## Calculated substitution energy and gap between filled and empty levels for gold-doped crystals that contain oxygen

The table lists substitution energy and gap between filled and empty levels for 11 gold-doped crystals that contain oxygen. All values were calculated with PBEsol in Quantum ESPRESSO 7.5.

```
crystal    crystal structure                      defect  substitution energy (eV)  gap between filled and empty levels (eV)
ScZnInO4                 R3m  Au-doped, cell of 28 atoms                     4.343                                      0.07
BeTeO4                   I-4  Au-doped, cell of 30 atoms                     6.933                                      0.04
ZnGaTlO4                 R3m  Au-doped, cell of 28 atoms                     4.429                                      0.00
HfTiNi2O6                 R3  Au-doped, cell of 40 atoms                     3.079                                      0.29
Mg3ZnO4                 Cmmm  Au-doped, cell of 32 atoms                     4.950                                      0.05
ZnGa2O4               spinel  Au-doped, cell of 28 atoms                     5.279                                      0.00
LiTaO3                   R3c  Au-doped, cell of 70 atoms                    11.465                                      1.87
Mg2SiGeO6                 R3  Au-doped, cell of 40 atoms                     8.217                                      0.00
ZnN2O6                  Pa-3  Au-doped, cell of 36 atoms                     4.023                                      0.54
Mg5ZnO6                 Cmmm  Au-doped, cell of 48 atoms                     7.801                                      0.53
MgScGaO4                 R3m  Au-doped, cell of 28 atoms                     7.349                                      0.04
```

No clear trend connects gap between filled and empty levels with substitution energy for these crystals.

The defects are neutral. Their energies are for atoms exchanged with the pure elements.